### Survey of crystals that contain titanium with respect to net spin moment per atom and density of states near the Fermi level

Calculations with r2SCAN in VASP were carried out for 16 crystals that contain titanium. The table gives the resulting net spin moment per atom and density of states near the Fermi level. Prior to these calculations, all structures were relaxed with PBE. The mean atomic mass requires no calculation of the crystal, as it is fixed by the chemical formula.

```
crystal             net moment per atom (μB)  mean atomic mass (u)  DOS within 0.2 eV of the Fermi level (states/eV per atom)
Hf2TiMo (Heusler)                       0.00                 125.2                                                      1.813
LaTiAl2O6 (R32)                         0.10                  33.7                                                      0.284
LaTiAl2O6 (P4/mmm)                      0.10                  33.7                                                      0.137
TiAl3O6 (R3)                            0.10                  22.5                                                      0.431
BaTi3O6 (P4/mmm)                        0.19                  37.7                                                      0.267
Ti2Mo2CN3 (P3m1)                        0.19                  42.7                                                      0.396
BaSrTiRuO6 (F-43m)                      0.20                  47.0                                                      0.216
Ca2TiCrO6 (P4/mmm)                      0.20                  27.6                                                      0.321
TiRuPb2O6 (Pmm2)                        0.20                  65.9                                                      0.139
TiAlCo2 (P4/mmm)                        0.25                  48.2                                                      0.305
TiCoCuRu (P4mm)                         0.31                  67.9                                                      0.892
TiWO4 (Imm2)                            0.33                  49.3                                                      0.182
TiGaCoNi (P4mm)                         0.33                  58.8                                                      0.424
TiFeAs (P-62m)                          0.49                  59.5                                                      0.476
TiFeO3 (R-3)                            0.80                  30.3                                                      0.187
TiMnP2 (P-3m1)                          0.84                  41.2                                                      0.519
```

For the crystals listed, the mean atomic mass gives no reliable indication of the net spin moment per atom. The net spin moment per atom ranges from 0.00 μB for Hf2TiMo to 0.84 μB for TiMnP2.